The calculations used LDA in the unnamed plane-wave code and cover 13 crystals that contain manganese. For each, the table gives the mean nearest-neighbour distance, maximum atomic spin moment, maximum zone-centre phonon frequency without LO shift and minimum optical phonon frequency.

```
crystal	structure	mean nearest-neighbour distance (Å)	max. spin moment of an atom (μB)	max. phonon at Γ, no LO shift (cm⁻¹)	min. optical phonon at Γ (cm⁻¹)
RbVMnO6	Imma	1.9230	0.8	843.10	-466.1
Y2MnRuO6	Fm-3m	2.0083	2.1	829.61	-331.0
Gd2MnRuO6	Fm-3m	2.0151	6.8	829.05	-297.1
La2TiMnO6	Fm-3m	2.0455	1.1	781.96	-131.9
La2MnFeO6	Fm-3m	2.0409	2.4	659.84	-125.0
MnZn6O8	Fm-3m	1.9961	2.4	599.82	75.5
MnRhP4	P2/m	2.2323	0.1	470.64	191.2
MnAlCo2	Heusler	2.4094	2.5	365.88	252.5
MnAlNiRh	Pmmm	2.5034	3.4	364.52	167.9
MnNiS2	R-3m	2.3450	3.1	298.63	97.9
MnGaNiRh	Pmmm	2.5178	3.4	275.84	139.7
MnNi	P4/mmm	2.4499	3.2	265.15	263.2
MnInNiRh	Pmmm	2.6239	3.6	255.20	116.8
```

Across the table, the mean nearest-neighbour distance spans from 1.9230 Å for RbVMnO6 up to 2.6239 Å for MnInNiRh. In most cases, the crystals with the larger mean nearest-neighbour distance have the lower maximum zone-centre phonon frequency without LO shift. Gd2MnRuO6 and MnZn6O8 run against this tendency. Gd2MnRuO6 has the larger mean nearest-neighbour distance of the two (2.0151 Å against 1.9961 Å), yet its maximum zone-centre phonon frequency without LO shift is higher (829.05 cm⁻¹ against 599.82 cm⁻¹). Along MnAlNiRh 2.5034 Å, MnGaNiRh 2.5178 Å, MnInNiRh 2.6239 Å, where only one element changes down a group, each step raises the mean nearest-neighbour distance.

A negative value in the phonon table stands for an imaginary frequency. Such a mode signals that this form of the structure is not stable.